# A survey of point defects in crystals that contain cobalt: computed density of states near the Fermi level and change in volume per atom

The following table reports calculated values of the density of states near the Fermi level and change in volume per atom for 12 point defects in crystals that contain cobalt, obtained at the PBE level in the unnamed code.

| crystal | crystal structure | defect | DOS within 0.4 eV of the Fermi level (states/eV per atom) | change in volume (%) |
|---|---|---|---|---|
| TaCo2 | P6_3/mmc | Al-doped, cell of 36 atoms | 1.398 | 0.56 |
| Mn3Co3Sn2 | Amm2 | 16.7% Ti | 1.046 | 2.56 |
| FeCo3B2 | Fmm2 | Ru-doped, cell of 36 atoms | 0.944 | 1.11 |
| ZrCo6Ge6 | P6/mmm | Si-doped, cell of 39 atoms | 0.743 | -0.49 |
| AlCo | CsCl type | 6.25% Zn | 0.426 | 0.07 |
| Zr3Co2Ni2Si5 | Pmm2 | 25% Mn | 0.389 | 0.30 |
| CoPtSiGe | Pm | 25% Ga | 0.374 | 1.28 |
| Lu2Ga8Co | P4/mmm | 6.25% Al | 0.349 | -0.51 |
| CoNi3Si4 | R3 | Ga-doped, cell of 32 atoms | 0.344 | 0.63 |
| TiCoNiSi6 | P3m1 | 4.17% Ga | 0.317 | 0.75 |
| Co2Ni3PtSi6 | Pm | 16.7% Pd | 0.285 | 1.93 |
| Co3Ni2Si10 | C2/m | 5% Al | 0.254 | 0.73 |

The largest change in volume per atom in the set belongs to Mn3Co3Sn2 with 16.7% Ti (2.56 %), and the smallest to Lu2Ga8Co with 6.25% Al (-0.51 %). No consistent connection between the change in volume per atom and the density of states near the Fermi level emerges from these data.